The following table lists 8 crystals that contain iodine together with their longitudinal speed of sound, density, Young's modulus and transverse speed of sound, values that were obtained from PET-OMAD-S calculations carried out in UPET 0.3.1.

| crystal | structure | longitudinal speed of sound (km/s) | density (g/cm³) | Young's modulus (GPa) | transverse speed of sound (km/s) |
|---|---|---|---|---|---|
| Rb3KI4 | Pm-3m | 2.2 | 3.53 | 13 | 1.183 |
| K4IF3 | Pm-3m | 3.7 | 2.52 | 29 | 2.120 |
| Sr4IBr7 | Cm | 2.3 | 3.82 | 15 | 1.208 |
| Na4IF3 | Pm-3m | 4.2 | 2.87 | 41 | 2.383 |
| Na4H3I | Pm-3m | 4.0 | 2.06 | 29 | 2.377 |
| Li4I3Br | Pm-3m | 3.2 | 4.16 | 38 | 1.928 |
| Rb4IF3 | Pm-3m | 2.9 | 3.37 | 24 | 1.699 |
| Cs4I3Br | Im-3m | 2.2 | 4.69 | 20 | 1.298 |

- On the whole, crystals with a higher density tend to have a lower longitudinal speed of sound, although the tendency is not without exceptions.
- Li4I3Br runs against this tendency: its density of 4.16 g/cm³ is higher than that of Rb3KI4 (3.53 g/cm³), yet its longitudinal speed of sound, 3.2 km/s, is higher than the 2.2 km/s found for Rb3KI4.
- The mean density is 4.22 g/cm³ among the 3 crystals that contain bromine and 2.87 g/cm³ among those that do not.
- Within this set, Cs4I3Br has the highest density, at 4.69 g/cm³, whereas Na4H3I has the lowest density, at 2.06 g/cm³.
- Along Na4IF3 2.87 g/cm³, K4IF3 2.52 g/cm³, Rb4IF3 3.37 g/cm³, where the changing element moves down its group, the density goes up at some steps and down at others.